### Computed values for crystals that contain carbon: minimum direct gaps

The table covers 11 crystals that contain carbon. Its columns give the minimum direct gaps, as calculated with optB86b-vdW in VASP 6.6.1. Structure relaxation was done earlier, with PBE. The mean atomic mass comes from the formula alone, not from the calculations.

| crystal | structure | minimum direct gap (eV) | mean atomic mass (u) |
|---|---|---|---|
| ZrSiC2 | Cm | 0.3 | 36 |
| GeTe4C | Cc | 0.5 | 99 |
| SnC | R3m | 0.7 | 65 |
| ZrC | R3m | 0.7 | 52 |
| HfC | R3m | 0.7 | 95 |
| GeSe4C | Cc | 1.2 | 67 |
| Al2CO | P-6m2 | 1.7 | 20 |
| SiC | P6_3mc | 2.9 | 20 |
| SiC | R3m | 3.1 | 20 |
| Si3CO8 | C2/m | 3.3 | 19 |
| GeCO4 | Cc | 3.6 | 25 |

- The minimum direct gap ranges from 0.3 eV for ZrSiC2 to 3.6 eV for GeCO4.
- The table shows a tendency. The higher the mean atomic mass, the smaller the minimum direct gap, in most cases.
- The tendency does not hold for HfC and ZrSiC2. The mean atomic mass of HfC is higher: 95 u against 36 u. But its minimum direct gap is larger: 0.7 eV against 0.3 eV.
- The 3 crystals that contain oxygen have a mean minimum direct gap of 2.9 eV. The others have a mean of 1.3 eV.